## Effective electron mass and band gap across crystals of four elements

What follows are the calculated effective electron mass and band gap of 9 crystals of four elements. The method was PBEsol, and the program was VASP 6.6.1. A separate method, LDA, was used to relax the structures first. The mean atomic mass needs no simulation. Each formula determines it.

| crystal | structure | electron mass (mₑ) | band gap (eV) | mean atomic mass (u) |
|---|---|---|---|---|
| Cs2In2Br3F3 | R3m | 0.598 | 2.4 | 79.22 |
| BaSrTi2O6 | P4/mmm | 0.539 | 1.8 | 41.67 |
| SiGe3Se4S4 | P1 | 0.526 | 1.4 | 57.51 |
| Mg2TiSn3O10 | Cm | 0.460 | 2.8 | 38.29 |
| YSc2Ga2N5 | Imm2 | 0.292 | 0.7 | 38.83 |
| ScInCdO4 | R3m | 0.245 | 1.3 | 48.03 |
| AlGaAg2Te4 | I-4 | 0.079 | 0.8 | 102.86 |
| Al3Ga2In3As8 | Pm | 0.056 | 0.7 | 72.76 |
| AlGa4In3As8 | Pm | 0.026 | 0.3 | 78.11 |

At the top of the effective electron mass scale sits Cs2In2Br3F3, with 0.598 mₑ. At the bottom sits AlGa4In3As8, with 0.026 mₑ. Look down the table, and a pattern appears. A larger band gap generally goes with a larger effective electron mass. Compare Mg2TiSn3O10 with BaSrTi2O6. The band gap is 2.8 eV for Mg2TiSn3O10 and 1.8 eV for BaSrTi2O6. The effective electron mass is 0.460 mₑ for Mg2TiSn3O10 and 0.539 mₑ for BaSrTi2O6. So Mg2TiSn3O10 has the larger band gap but the smaller effective electron mass. Crystals that contain aluminium number 3 here. They have a mean effective electron mass of 0.054 mₑ, while the others have one of 0.443 mₑ.